## Calculated lattice parameter c, density of states near the Fermi level and net spin moment per atom of crystals of the NiAs type

For 8 crystals of the NiAs type, the table reports lattice parameter c, density of states near the Fermi level and net spin moment per atom as obtained from calculations with LDA. These calculations were carried out in CP2K 2026.2.

```
crystal	c (Å)	DOS within 0.2 eV of the Fermi level (states/eV per atom)	net moment per atom (μB)
MnTe	6.2368	0.3	0.000
CrSb	5.7179	0.6	1.334
CrAs	5.4859	0.6	1.123
MnAs	5.3097	0.7	1.288
CrTe	5.9863	0.7	1.780
FeAs	4.7954	0.9	0.475
FeSb	4.9191	1.0	0.665
FeSe	4.8799	1.0	1.083
```

Where the lattice parameter c is larger, the density of states near the Fermi level is usually lower. A counterexample is found in CrTe and CrAs. With 5.9863 Å against 5.4859 Å, CrTe has the larger lattice parameter c. With 0.7 states/eV per atom against 0.6 states/eV per atom, its density of states near the Fermi level is still higher than that of CrAs.